**Results for carbon vacancies: density of states near the Fermi level and maximum shift of a host atom**

This page collects calculated density of states near the Fermi level and maximum shift of a host atom for 10 carbon vacancies. The calculations used PBEsol as implemented in VASP.

```
crystal   crystal structure                                               defect  DOS within 0.4 eV of the Fermi level (states/eV per atom)  max. shift of a host atom (Å)
ScTaC2                 Pmmn  C vacancy (next to 4 Sc and 2 Ta), cell of 31 atoms                                                      0.217                           0.13
HfNbC2                 R-3m                          C vacancy, cell of 27 atoms                                                      0.278                           0.11
HfTa2C3                P2/m            C vacancy (site 3 of 4), cell of 23 atoms                                                      0.307                           0.08
TaSiC2               P6_3mc  C vacancy (next to 1 Si and 3 Ta), cell of 31 atoms                                                      0.342                           0.19
Ta3Nb2C5               C2/m            C vacancy (site 1 of 3), cell of 29 atoms                                                      0.345                           0.08
TaNbC2                 R-3m           C vacancy (next to 6 Nb), cell of 31 atoms                                                      0.348                           0.07
Ta2NbC3               P-3m1           C vacancy (next to 6 Ta), cell of 23 atoms                                                      0.358                           0.04
YNi2B2C              I4/mmm                          C vacancy, cell of 29 atoms                                                      0.408                           0.10
Ta2VC3               I4/mmm   C vacancy (next to 2 Ta and 4 V), cell of 29 atoms                                                      0.424                           0.21
RuC2                   Pmmn                          C vacancy, cell of 23 atoms                                                      0.468                           1.02
```

In this set, the maximum shift of a host atom does not follow the density of states near the Fermi level in any clear way. Across the table the maximum shift of a host atom ranges from 0.04 Å for the C vacancy in Ta2NbC3 to 1.02 Å for the C vacancy in RuC2. The 7 crystals that contain tantalum have a mean maximum shift of a host atom of 0.11 Å, the others one of 0.41 Å.